**Computed band gap and formation energy, crystals that contain yttrium**

Below are calculated values of band gap and formation energy for 6 crystals that contain yttrium. All calculations used PBE in VASP.

| crystal | band gap (eV) | formation energy (eV/atom) |
|---|---|---|
| Y2Ga8Cu (P4/mmm) | 0.00 | −0.40 |
| YScAlInN4 (Pm) | 1.38 | −0.99 |
| Y2AlBiO6 (Fm-3m) | 0.32 | −2.17 |
| LaYGeO4 (I4mm) | 0.61 | −2.62 |
| LuYTa2O8 (C2) | 4.05 | −3.29 |
| La6LuYO12 (R-3) | 3.88 | −3.51 |

The formation energy ranges from −3.51 eV/atom for La6LuYO12 to −0.40 eV/atom for Y2Ga8Cu. The band gap and the formation energy tend to move in opposite directions. Where the band gap is larger, the formation energy is mostly lower. Compare YScAlInN4 and Y2AlBiO6. The band gap is 1.38 eV for YScAlInN4 and 0.32 eV for Y2AlBiO6, and the formation energy is −0.99 eV/atom for YScAlInN4 and −2.17 eV/atom for Y2AlBiO6. The crystal with the larger band gap thus has the higher formation energy, against the tendency.